## Calculated densities of states near the Fermi level for crystals that contain cadmium

For 11 crystals that contain cadmium the table gives densities of states near the Fermi level. The numbers were calculated with PW91, run in FLEUR. Before these calculations, the structures had been relaxed with PBE. The mean atomic mass is not a calculated result. It follows directly from the formula.

| crystal | mean atomic mass (u) | DOS within 0.2 eV of the Fermi level (states/eV per atom) |
|---|---|---|
| Mg3Cd (P6_3/mmc) | 46 | 0.32 |
| Al2Cd (I4/mmm) | 55 | 0.38 |
| Cd3Ge3B2C2 (P-6m2) | 60 | 0.34 |
| Zr4CdGeC2 (P-6m2) | 72 | 0.50 |
| Cd3Pb3B2C2 (P-6m2) | 100 | 0.43 |
| Cd3PbSe4 (Pm-3m) | 108 | 0.16 |
| Cd2TeSe (R-3m) | 108 | 0.32 |
| CdSb (wurtzite) | 117 | 0.52 |
| Ce4CdCu2Au (Pmmm) | 125 | 2.19 |
| BaCd (CsCl type) | 125 | 0.77 |
| CdIr3N (Pm-3m) | 141 | 0.84 |

Looking at density of states near the Fermi level, the range runs from 0.16 states/eV per atom for Cd3PbSe4 up to 2.19 states/eV per atom for Ce4CdCu2Au. As the mean atomic mass goes up, the density of states near the Fermi level mostly goes up with it. Take Cd3PbSe4 and Al2Cd: the mean atomic mass is higher for Cd3PbSe4 (108 u against 55 u), but the density of states near the Fermi level is lower (0.16 states/eV per atom against 0.38 states/eV per atom).